## A comparison of crystals of space group Pmmm that contain oxygen by minimum direct gaps

My calculations with PBE in Quantum ESPRESSO gave the minimum direct gaps of the 10 crystals of space group Pmmm that contain oxygen shown in the table. The mean atomic mass in the table is not a result of my calculations. It follows directly from the formula of each crystal.

```
crystal     mean atomic mass (u)  minimum direct gap (eV)
Mg3ZnO4                     25.3                      3.3
HfTi3O8                     37.5                      1.9
ZrSi2PbO8                   40.2                      0.3
KNaTaNbO6                   43.2                      1.9
BaSrZrTiO6                  46.0                      2.4
Zr3HfO8                     48.3                      3.4
BaSrHfTiO6                  54.7                      2.4
BaSrZrHfO6                  59.1                      3.5
BaSrHfSnO6                  61.8                      3.3
BaSrZrPbO6                  61.9                      1.7
```

I also checked whether the mean atomic mass depends on the minimum direct gap, but the values in the table show no clear link. For the 5 crystals that contain hafnium, I got a mean minimum direct gap of 2.9 eV, compared with 1.9 eV for all other crystals in the table.